## Calculated substitution energy, change in volume per atom and distance to the site's neighbours, antimony-doped crystals that contain germanium

Below are 9 antimony-doped crystals that contain germanium with their substitution energy, change in volume per atom and distance to the site's neighbours. All values are calculated: SevenNet-0, run in SevenNet.

| crystal | crystal structure | defect | substitution energy (eV) | change in volume (%) | mean distance to neighbours (Å) |
|---|---|---|---|---|---|
| Si3GeSnC3 | P3m1 | Sb-doped, cell of 32 atoms | 0.2 | 0.973 | 2.7878 |
| PdPt3Si3Ge | Pm | Sb-doped, cell of 32 atoms | 0.4 | 2.076 | 2.8666 |
| Si3Ge2 | R-3m | Sb-doped, cell of 30 atoms | 0.5 | 1.497 | 2.6170 |
| Si7Ge | R3m | Sb-doped, cell of 32 atoms | 0.5 | 1.066 | 2.5590 |
| Ge3Sn3TeSe5 | P3m1 | Sb-doped, cell of 36 atoms | 0.6 | 0.105 | 3.0798 |
| WMoSi2Ge2 | Cmmm | Sb-doped, cell of 36 atoms | 1.1 | 1.228 | 2.7593 |
| GeSn3O8 | Immm | Sb-doped, cell of 24 atoms | 1.2 | 0.796 | 2.0549 |
| Cu2GeS3 | Imm2 | Sb-doped, cell of 30 atoms | 1.4 | 2.366 | 2.5586 |
| Si5GeN8 | R-3m | Sb-doped, cell of 56 atoms | 4.0 | 2.444 | 2.0203 |

The distance to the site's neighbours ranges from 2.0203 Å for Sb-doped Si5GeN8 to 3.0798 Å for Sb-doped Ge3Sn3TeSe5. A higher substitution energy tends to go with a smaller distance to the site's neighbours, though not in every case. One exception: Sb-doped Ge3Sn3TeSe5 has a higher substitution energy than Sb-doped Si3GeSnC3, 0.6 eV against 0.2 eV, but its distance to the site's neighbours is larger, 3.0798 Å against 2.7878 Å. I see one more departure in Sb-doped WMoSi2Ge2 and Sb-doped Si7Ge. Although Sb-doped WMoSi2Ge2 has the higher substitution energy at 1.1 eV (Sb-doped Si7Ge: 0.5 eV), the distance to the site's neighbours of Sb-doped WMoSi2Ge2 is larger, at 2.7593 Å compared with 2.5590 Å for Sb-doped Si7Ge.

Defect energies are for neutral defects, with atoms exchanged with the pure elements.